Calculations with HSE06 in the unnamed code give the band gap and lattice parameter c shown here. The set holds 16 crystals of space group R-3c. Mean atomic mass needs no calculation. The formula alone gives it.

\begin{tabular}{lrrr}
\hline
crystal & band gap (eV) & c (Å) & mean atomic mass (u) \\
\hline
CuAu2Sn3 & 0.0 & 16.14 & 135.60 \\
Cu2AgSn3 & 0.0 & 15.68 & 98.52 \\
TeSe3 & 0.0 & 13.54 & 91.13 \\
Pd3C & 0.0 & 14.12 & 82.82 \\
Gd2O3 & 5.4 & 15.29 & 72.50 \\
Zr3O & 0.0 & 15.55 & 72.42 \\
In2S3 & 1.5 & 17.67 & 65.16 \\
SrHfO3 & 5.8 & 14.12 & 62.82 \\
In2O3 & 2.8 & 14.57 & 55.53 \\
LaGaO3 & 5.5 & 13.32 & 51.33 \\
SrSnO3 & 3.5 & 13.89 & 50.87 \\
Ni3C & 0.0 & 12.68 & 47.02 \\
TeO3 & 3.0 & 13.01 & 43.90 \\
YGaO3 & 5.9 & 12.90 & 41.33 \\
ScGaO3 & 5.7 & 12.87 & 32.54 \\
Mg3N2 & 2.3 & 14.24 & 20.19 \\
\hline
\end{tabular}

The largest lattice parameter c belongs to In2S3 (17.67 Å). The smallest lattice parameter c belongs to Ni3C (12.68 Å). There is a tendency here. Crystals with a higher mean atomic mass mostly show a larger lattice parameter c too. Take TeSe3 and In2O3. TeSe3 has the higher mean atomic mass, 91.13 u against 55.53 u. But its lattice parameter c is smaller, 13.54 Å against 14.57 Å.